Calculated band gaps of crystals that contain oxygen

The following values are calculated, not measured: band gaps for 12 crystals that contain oxygen, obtained with PBE+D3(BJ) in SIESTA 5.4.2. Before these calculations, the structures were relaxed with a different method, r2SCAN. The mean atomic mass is not a result of the calculations. It follows directly from the formula.

\begin{tabular}{lrrr}
\hline
crystal & structure & mean atomic mass (u) & band gap (eV) \\
\hline
SnSiO4 & Pmn2\_1 & 35 & 1.89 \\
ZnAlGaO4 & Imma & 32 & 3.36 \\
In2Ge2O7 & Fd-3m & 44 & 1.29 \\
SiO2 & I4/mmm & 20 & 6.91 \\
CaMgSi2O6 & C2/c & 22 & 5.23 \\
MgAlGaO4 & Imma & 26 & 4.04 \\
CaSb2O6 & P-31m & 42 & 2.92 \\
MgZnSiO4 & Imma & 26 & 3.27 \\
Li2GeO3 & Cmc2\_1 & 22 & 3.85 \\
MgZnAl2Ga2O8 & Imm2 & 29 & 3.69 \\
HgSnH2O4 & Pmc2\_1 & 48 & 0.38 \\
SiO2 & rutile & 20 & 5.44 \\
\hline
\end{tabular}

The band gap and the mean atomic mass broadly move in opposite directions. Crystals with a larger band gap mostly have a lower mean atomic mass. This does not hold for MgZnAl2Ga2O8 and MgZnSiO4. Although the band gap of MgZnAl2Ga2O8 is larger (3.69 eV compared with 3.27 eV), its mean atomic mass is higher (29 u compared with 26 u). For the 5 crystals that contain silicon, the band gap averages 4.55 eV. The remaining crystals average 2.79 eV.

Band gaps calculated with PBE+D3(BJ) are usually smaller than measured ones.